**Computed maximum zone-centre phonon frequency without LO shift and effective electron mass of crystals that contain tin**

For 10 crystals that contain tin, maximum zone-centre phonon frequency without LO shift and effective electron mass were calculated with PBEsol in GPAW 26.7.0. The table sums up what came out.

| crystal | max. phonon at Γ, no LO shift (cm⁻¹) | electron mass (mₑ) |
|---|---|---|
| HfTi2SnO8 (P2) | 801.43 | 1.22 |
| SnSiO4 (F-43m) | 1082.20 | 0.47 |
| Rb4SnS4 (P-43m) | 325.88 | 0.42 |
| Sr2CaGa3Sn3H3 (R3) | 1208.79 | 0.29 |
| Sr2SnPbO6 (I4/m) | 686.94 | 0.27 |
| CaSn2PbO6 (P4/mmm) | 800.89 | 0.25 |
| SrSnO3 (cubic perovskite) | 692.20 | 0.20 |
| ZnSnO3 (R32) | 646.37 | 0.18 |
| Na2SnPbI6 (P4/mmm) | 125.27 | 0.09 |
| ZnSnAsP (I2_12_12_1) | 323.74 | 0.03 |

In most cases a larger effective electron mass goes along with a higher maximum zone-centre phonon frequency without LO shift. The trend breaks for Rb4SnS4 and CaSn2PbO6. With 0.42 mₑ against 0.25 mₑ, the effective electron mass of Rb4SnS4 is larger, while its maximum zone-centre phonon frequency without LO shift of 325.88 cm⁻¹ is lower than the 800.89 cm⁻¹ of CaSn2PbO6. For effective electron mass, the range runs from 0.03 mₑ for ZnSnAsP up to 1.22 mₑ for HfTi2SnO8.